The table lists the surface energy and mean nearest-neighbour distance of 15 films with (001) faces, calculated with MEAM in LAMMPS.

<table>
<tr><th>crystal</th><th>crystal structure</th><th>film</th><th>surface energy (J/m²)</th><th>mean nearest-neighbour distance (Å)</th></tr>
<tr><td>ZrAg(001)</td><td>P4/nmm</td><td>19.6 Å</td><td>2.5</td><td>2.92</td></tr>
<tr><td>Al(001)</td><td>fcc</td><td>6.0 Å</td><td>0.8</td><td>2.86</td></tr>
<tr><td>Ag(001)</td><td>fcc</td><td>14.2 Å</td><td>1.0</td><td>2.85</td></tr>
<tr><td>Pd(001)</td><td>fcc</td><td>21.3 Å</td><td>1.7</td><td>2.74</td></tr>
<tr><td>Ir(001)</td><td>fcc</td><td>11.5 Å</td><td>2.9</td><td>2.72</td></tr>
<tr><td>W(001)</td><td>bcc</td><td>6.3 Å</td><td>3.9</td><td>2.71</td></tr>
<tr><td>VPt2(001)</td><td>Immm</td><td>12.6 Å</td><td>2.9</td><td>2.69</td></tr>
<tr><td>Ni3Pd2(001)</td><td>C2/m</td><td>10.9 Å</td><td>1.7</td><td>2.51</td></tr>
<tr><td>Al3Fe4(001)</td><td>I4/mmm</td><td>9.8 Å</td><td>1.4</td><td>2.50</td></tr>
<tr><td>Al4Ni3(001)</td><td>C2/m</td><td>12.4 Å</td><td>1.9</td><td>2.49</td></tr>
<tr><td>Ni(001)</td><td>fcc</td><td>15.8 Å</td><td>1.9</td><td>2.48</td></tr>
<tr><td>Ni2Pt(001)</td><td>Immm</td><td>7.7 Å</td><td>1.7</td><td>2.48</td></tr>
<tr><td>FeCo(001)</td><td>Imma</td><td>8.1 Å</td><td>2.5</td><td>2.43</td></tr>
<tr><td>Fe(001)</td><td>Fd-3m</td><td>6.1 Å</td><td>2.4</td><td>2.39</td></tr>
<tr><td>NbC(001)</td><td>rock salt</td><td>13.4 Å</td><td>2.5</td><td>2.23</td></tr>
</table>

The table shows no clear relation between surface energy and mean nearest-neighbour distance. The 3 crystals that contain aluminium have a mean surface energy of 1.4 J/m², the others one of 2.3 J/m². The highest surface energy in the table belongs to W(001) (3.9 J/m²), the lowest surface energy to Al(001) (0.8 J/m²).